Work function and density of states near the Fermi level of films that contain aluminium

This entry lists 13 films that contain aluminium together with their work function and density of states near the Fermi level, which I obtained from PBE calculations in SIESTA 5.4.2. Before these calculations I relaxed the structures with PBEsol.

\begin{tabular}{lrrrr}
\hline
crystal & crystal structure & film & work function (eV) & DOS within 0.2 eV of the Fermi level (states/eV per atom) \\
\hline
Al6In(100) & C2/m & 4.7 Å & 3.89 & 0.437 \\
TiAl2(001) & I4\_1/amd & 6.0 Å & 3.99 & 0.426 \\
Ta2AlGa4Sn(100) & – & 8 Å, Sn at the surface & 4.11 & 0.360 \\
TaAlCo2(110) & P4/mmm & 9.8 Å & 4.23 & 0.914 \\
AlFe2Co(110) & P4/mmm & 7.7 Å & 4.40 & 0.999 \\
Al2NiCuPt(11-20) & P3m1 & 4.1 Å & 4.43 & 0.492 \\
AlGaRu2(110) & P4/mmm & 6.3 Å & 4.52 & 0.979 \\
Al2CoRu(110) & P4/mmm & 4.1 Å & 4.53 & 1.446 \\
AlPd(110) & – & 9 Å, Al at the surface & 4.57 & 0.388 \\
AlPt(110) & CsCl type & 10.8 Å & 4.64 & 0.355 \\
Al2RhOs(110) & Heusler & 8.4 Å & 4.69 & 0.571 \\
Al3Rh2Ir(001) & C2/m & 19.0 Å & 4.72 & 0.260 \\
Al2Ni3Pt(110) & – & 12 Å, Pt at the surface & 5.01 & 0.612 \\
\hline
\end{tabular}

In this set the density of states near the Fermi level is lowest for Al3Rh2Ir(001) (0.260 states/eV per atom) and highest for Al2CoRu(110) (1.446 states/eV per atom). As far as I can tell, the work function and the density of states near the Fermi level vary independently in this table. I get a mean density of states near the Fermi level of 1.120 states/eV per atom for the 3 crystals that contain cobalt and 0.488 states/eV per atom for the remaining ones. A similar work function does not mean a similar density of states near the Fermi level here: AlFe2Co(110) has 4.40 eV and 0.999 states/eV per atom, Al2NiCuPt(11-20) has 4.43 eV and 0.492 states/eV per atom.